Results for crystals that contain tungsten: density of states near the Fermi level and transverse speed of sound

Calculations with PBEsol in the unnamed code provided the density of states near the Fermi level and transverse speed of sound of 7 crystals that contain tungsten, which are listed in the table below.

| crystal | DOS within 0.2 eV of the Fermi level (states/eV per atom) | transverse speed of sound (km/s) |
|---|---|---|
| AlWN2 (P-3m1) | 0.234 | 4.447 |
| TiW2B6 (R-3m) | 0.400 | 4.233 |
| WGeC2 (R3m) | 0.338 | 3.119 |
| TiW4 (R-3m) | 0.441 | 2.658 |
| TaCuW2 (P4mm) | 0.437 | 2.525 |
| TiIrRuW (P4mm) | 0.958 | 2.348 |
| Ti2TaW5 (I4/mmm) | 1.033 | 2.121 |

Among these crystals, AlWN2 has the highest transverse speed of sound, at 4.447 km/s, and Ti2TaW5 the lowest, at 2.121 km/s. Crystals with a higher transverse speed of sound tend to have a lower density of states near the Fermi level. The trend does not hold for TiW2B6 and WGeC2. Although the transverse speed of sound of TiW2B6 is higher, at 4.233 km/s compared with 3.119 km/s, its density of states near the Fermi level is higher: 0.400 states/eV per atom against 0.338 states/eV per atom.